### Computed mean nearest-neighbour distance, density, elastic constant C11 and density of states near the Fermi level of elemental crystals

Using VASP 6.6.1 at the revTPSS level, we obtain the mean nearest-neighbour distance, density, elastic constant C11 and density of states near the Fermi level of 13 elemental crystals, listed in the table.

| crystal | mean nearest-neighbour distance (Å) | density (g/cm³) | C11 (GPa) | DOS within 0.2 eV of the Fermi level (states/eV per atom) |
|---|---|---|---|---|
| Pd (fcc) | 2.7421 | 12.12 | 246.9 | 2.080 |
| Sn (diamond) | 2.8345 | 5.62 | 61.7 | 0.060 |
| Y (fcc) | 3.5530 | 4.65 | 59.4 | 1.574 |
| Ta (bcc) | 2.8475 | 16.91 | 297.6 | 1.292 |
| Cu (fcc) | 2.5111 | 9.42 | 222.2 | 0.292 |
| Pt (fcc) | 2.7695 | 21.57 | 357.6 | 1.763 |
| Ti (fcc) | 2.8821 | 4.70 | 146.0 | 1.623 |
| Fe (bcc) | 2.4230 | 8.47 | 328.1 | 0.909 |
| Mo (bcc) | 2.7240 | 10.24 | 500.1 | 0.602 |
| Au (fcc) | 2.8887 | 19.19 | 197.8 | 0.279 |
| Rh (fcc) | 2.6844 | 12.49 | 474.5 | 1.290 |
| Ni (fcc) | 2.4469 | 9.41 | 335.1 | 1.461 |
| La (fcc) | 3.6566 | 6.67 | 41.1 | 1.776 |

Mo has the highest elastic constant C11 in the table (500.1 GPa), and La has the lowest elastic constant C11 (41.1 GPa). Crystals with a larger mean nearest-neighbour distance mostly have a lower elastic constant C11.

Pt departs from this tendency. Its mean nearest-neighbour distance is larger than that of Cu (2.7695 Å against 2.5111 Å), but its elastic constant C11 is higher (357.6 GPa against 222.2 GPa). Averaging over the 3 crystals that have the bcc structure, we obtain an elastic constant C11 of 375.3 GPa. The remaining crystals average 214.2 GPa. Close values of the mean nearest-neighbour distance (2.7421 Å for Pd, 2.7240 Å for Mo) do not bring close values of the elastic constant C11, which are 246.9 GPa and 500.1 GPa.